**Computed formation energy and net spin moment per atom for crystals of space group P2 that contain oxygen**

The table below collects the formation energy and net spin moment per atom for 12 crystals of space group P2 that contain oxygen, computed with PBE+U in VASP.

```
crystal	formation energy (eV/atom)	net moment per atom (μB)
V2Al2Fe2O9	-2.35	0.00
Al7CoBi4O18	-2.68	0.00
Ga7NiBi4O18	-1.96	0.03
Li4MnTe3O12	-1.84	0.15
KSr3V4O12	-2.77	0.15
ZrNb2NiO8	-2.96	0.17
Al7FeBi4O18	-2.71	0.17
K2V2NiO7	-2.23	0.17
Li3Cr3SiO8	-2.54	0.20
Li4Mn3CoO8	-2.04	0.25
HfNb2FeO8	-3.05	0.33
NaV6CuO12	-2.28	0.40
```

The 3 crystals that contain aluminium have a mean net spin moment per atom of 0.06 μB, and the rest a mean of 0.21 μB. There is no obvious connection in this table between the net spin moment per atom of a crystal and its formation energy.